**Calculated volume per atom, density and formation energy of crystals that contain germanium**

Below are calculated values of volume per atom, density and formation energy for 8 crystals that contain germanium. The calculations used PET-MAD-S 1.6 in UPET. Unlike the other columns, the mean atomic mass follows directly from the formula.

| crystal | structure | volume per atom (Å³) | density (g/cm³) | mean atomic mass (u) | formation energy (eV/atom) |
|---|---|---|---|---|---|
| Si2GeN4 | Cc | 10.08 | 4.35 | 26 | -0.8451 |
| Pd6Pt2Si7Ge | Pm | 14.99 | 8.99 | 81 | -0.5499 |
| ZrTaSiGe | Pm | 16.82 | 9.20 | 93 | -0.5921 |
| Ge3C | Cm | 16.92 | 5.64 | 57 | 0.5050 |
| ZrHfGe2 | Pmmm | 18.70 | 9.21 | 104 | -0.5117 |
| GePb3C2 | P3m1 | 22.97 | 8.65 | 120 | 1.1431 |
| Ge3Sn | C2/m | 26.16 | 5.34 | 84 | 0.0740 |
| GeSnSeS3 | P1 | 27.22 | 3.73 | 61 | -0.4157 |

Sorting by mean atomic mass roughly sorts by density in the same direction. The match is not exact. GePb3C2 has a higher mean atomic mass than ZrTaSiGe, at 120 u against 93 u. Yet its density is lower, at 8.65 g/cm³ against 9.20 g/cm³. GePb3C2 is less dense than ZrTaSiGe although its atoms are heavier. The reason is volume. Each atom of GePb3C2 occupies 22.97 Å³, each atom of ZrTaSiGe 16.82 Å³. Since density is mass over volume per atom, the extra room outweighs the extra mass. The density ranges from 3.73 g/cm³ for GeSnSeS3 to 9.21 g/cm³ for ZrHfGe2.